### Maximum shift of a host atom, outward shift of the neighbours, defect formation energy and gap between filled and empty levels of nickel vacancies

The table below lists the maximum shift of a host atom, outward shift of the neighbours, defect formation energy and gap between filled and empty levels of 6 nickel vacancies, all calculated with PBEsol in the unnamed code.

```
crystal      crystal structure                        defect  max. shift of a host atom (Å)  mean outward shift of neighbours (Å)  defect formation energy (eV)  gap between filled and empty levels (eV)
Na2NiO2                   Immm  Ni vacancy, cell of 34 atoms                           0.31                                 0.284                         2.377                                       0.0
NiWO4                     P2/c  Ni vacancy, cell of 23 atoms                           0.15                                 0.126                         2.373                                       0.0
HfNiGe            half-Heusler  Ni vacancy, cell of 23 atoms                           0.18                                −0.067                         1.725                                       0.1
ZrHf2Ni4Sb4              I-42m  Ni vacancy, cell of 32 atoms                           0.15                                −0.039                         1.427                                       0.4
Zr3Ni3Sb4                I-43d  Ni vacancy, cell of 39 atoms                           0.09                                −0.056                         1.293                                       0.2
NiCN2                     Cmcm  Ni vacancy, cell of 31 atoms                           0.17                                 0.149                         0.949                                       0.0
```

Broadly speaking, the crystals with a larger gap between filled and empty levels are those with a smaller outward shift of the neighbours, though the link is a tendency rather than a rule. One exception is the Ni vacancy in ZrHf2Ni4Sb4 compared with the Ni vacancy in HfNiGe. Its gap between filled and empty levels of 0.4 eV exceeds the 0.1 eV of the Ni vacancy in HfNiGe, while its outward shift of the neighbours of −0.039 Å is larger than the −0.067 Å of the Ni vacancy in HfNiGe.